## Computed mean nearest-neighbour distance and minimum optical phonon frequency for crystals of space group Pm that contain oxygen

Runs in UPET 0.3.1 with PET-OMat-S gave the mean nearest-neighbour distance and minimum optical phonon frequency of the 11 crystals of space group Pm that contain oxygen listed in the table. The column for mean atomic mass came from the chemical formula alone, not from any calculation.

```
crystal    mean nearest-neighbour distance (Å)  min. optical phonon at Γ (cm⁻¹)  mean atomic mass (u)
Hf2TiVO8                                1.8854                             21.8                 48.65
NbMn2MoO8                               1.9349                             39.4                 35.56
Hf2SiSnO8                               1.9612                           -138.8                 52.65
La2ScTiO6                               2.0622                             80.6                 46.66
NbVIr2O8                                1.9742                            -84.5                 54.69
TiWO5                                   1.9001                           -362.9                 44.53
CdCu3O4                                 1.9733                             46.5                 45.88
Zn3CdSO3                                2.0629                             41.2                 48.58
Mg2CdCuO4                               2.0050                             72.5                 36.07
ZrHfSn2O8                               1.9988                             46.7                 52.93
HfTiV2O8                                1.8389                             22.9                 38.02
```

The mean nearest-neighbour distance was largest for Zn3CdSO3 (2.0629 Å) and smallest for HfTiV2O8 (1.8389 Å). In most cases, a crystal with a larger mean nearest-neighbour distance also showed a higher minimum optical phonon frequency. Hf2SiSnO8 and HfTiV2O8 were one exception. Although Hf2SiSnO8 had the larger mean nearest-neighbour distance (1.9612 Å, against 1.8389 Å for HfTiV2O8), its minimum optical phonon frequency of -138.8 cm⁻¹ was lower than the 22.9 cm⁻¹ of HfTiV2O8. Where the table gave a negative phonon frequency, that frequency was imaginary, and the structure was therefore not stable in this form.